The following table presents calculated values of the densities for 8 crystals that contain iron. The calculations were performed in VASP 6.6.1 with LDA. The mean atomic mass listed in the table is not a result of the calculations but follows directly from the chemical formula.

<table>
<tr><th>crystal</th><th>structure</th><th>mean atomic mass (u)</th><th>density (g/cm³)</th></tr>
<tr><td>AlFe3</td><td>Fm-3m</td><td>49</td><td>7.62</td></tr>
<tr><td>BaFeO3</td><td>cubic perovskite</td><td>48</td><td>6.98</td></tr>
<tr><td>AlFe</td><td>CsCl type</td><td>41</td><td>6.15</td></tr>
<tr><td>FeS2</td><td>Pnnm</td><td>40</td><td>5.22</td></tr>
<tr><td>FeS2</td><td>Pa-3</td><td>40</td><td>5.39</td></tr>
<tr><td>FeP2</td><td>Pnnm</td><td>39</td><td>5.40</td></tr>
<tr><td>Fe2O3</td><td>R-3c</td><td>32</td><td>6.46</td></tr>
<tr><td>FeB4</td><td>Pnnm</td><td>20</td><td>4.78</td></tr>
</table>

A tendency can be observed for the density to be higher in crystals whose mean atomic mass is higher, though not without exceptions. Compared with Fe2O3, FeS2 (Pnnm) has the higher mean atomic mass (40 u against 32 u) and nevertheless the lower density (5.22 g/cm³ against 6.46 g/cm³), contrary to the tendency.

It may appear surprising that FeS2 (Pnnm) is less dense than Fe2O3, given that its atoms are heavier. The explanation is that they take up more room (12.71 Å³ per atom against 8.21 Å³). As density is mean atomic mass over volume per atom, this is sufficient to account for the difference. The density ranges from 4.78 g/cm³ for FeB4 to 7.62 g/cm³ for AlFe3.